Table of longitudinal speed of sound, Debye temperature and elastic constant C33, crystals of space group R-3m that contain platinum

Below are longitudinal speed of sound, Debye temperature and elastic constant C33 of 13 crystals of space group R-3m that contain platinum. The values come from PET-OMat-S calculations run in UPET 0.3.1. Atomic masses were taken from the formulas. They are not calculation output.

```
crystal   longitudinal speed of sound (km/s)  elastic Debye temperature (K)  C33 (GPa)  mean atomic mass (u)
Pt4GeTe5                                3.48                            202      109.5                149.09
LaPt2Si                                 3.77                            205      152.9                139.29
CoNiPt2                                 4.58                            342      351.0                126.95
Pt4GeSe5                                3.66                            206      114.3                124.78
Sc4GaPt3                                4.11                            227      185.3                104.35
Pt4GeS5                                 3.90                            228      122.9                101.33
Cu4Pt                                   4.56                            328      252.9                 89.85
AlCu2Pt                                 4.67                            326      279.9                 87.29
Ni4Pt                                   5.32                            409      362.4                 85.97
PdPtSi4                                 4.92                            273      171.6                 68.97
Al2Co5Pt                                5.07                            304      346.5                 67.96
Na4PdPt                                 2.77                            152       28.6                 65.58
Ni2PtSi4                                5.74                            396      349.8                 60.69
```

In most pairs of crystals, the one with the higher Debye temperature also has the higher elastic constant C33. Cu4Pt and Al2Co5Pt go against this tendency. Cu4Pt has the higher Debye temperature (328 K against 304 K), yet its elastic constant C33 is lower: 252.9 GPa against 346.5 GPa.